Calculated lattice parameter b and lattice parameter a of crystals of space group P2/m that contain nitrogen

Below are the lattice parameter b and lattice parameter a of 16 crystals of space group P2/m that contain nitrogen. They were calculated with LDA. The program was SIESTA.

| crystal | b (Å) | a (Å) |
|---|---|---|
| VMo3N4 | 2.80 | 4.8435 |
| NbMo3N4 | 2.85 | 4.9081 |
| TaMo3N4 | 2.85 | 4.8944 |
| HfTi7N8 | 2.99 | 5.1759 |
| Al2GaInN4 | 2.99 | 5.1886 |
| ScAl2InN4 | 3.04 | 5.2129 |
| TiNb7N8 | 3.06 | 5.3179 |
| Nb7MoN8 | 3.07 | 5.3443 |
| HfNb7N8 | 3.09 | 5.3838 |
| YAl2InN4 | 3.13 | 5.3157 |
| Sc2AlInN4 | 3.14 | 5.3113 |
| Sc2GaInN4 | 3.17 | 5.3400 |
| YSc2InN4 | 3.25 | 5.5838 |
| NaScZn4N4 | 3.33 | 5.6556 |
| Y2GaInN4 | 3.34 | 5.5058 |
| BaSrBrN | 3.94 | 6.8380 |

Where the lattice parameter a is larger, the lattice parameter b is usually larger too. Nb7MoN8 and Sc2AlInN4 go against this tendency. The lattice parameter a of Nb7MoN8 is larger, at 5.3443 Å against 5.3113 Å. Yet its lattice parameter b is smaller, at 3.07 Å against 3.14 Å.

Likewise, HfNb7N8 has a larger lattice parameter a than Sc2GaInN4, with 5.3838 Å against 5.3400 Å. Despite this, the lattice parameter b of HfNb7N8 is smaller than that of Sc2GaInN4, with 3.09 Å against 3.17 Å. 4 crystals in the table contain molybdenum. Their mean lattice parameter a is 4.9976 Å. The mean for the other crystals is 5.4858 Å. In the series VMo3N4 4.8435 Å, NbMo3N4 4.9081 Å, TaMo3N4 4.8944 Å, one element is replaced by the next one down its group. The lattice parameter a shows no steady trend along the series. The largest lattice parameter a belongs to BaSrBrN. The smallest lattice parameter a belongs to VMo3N4.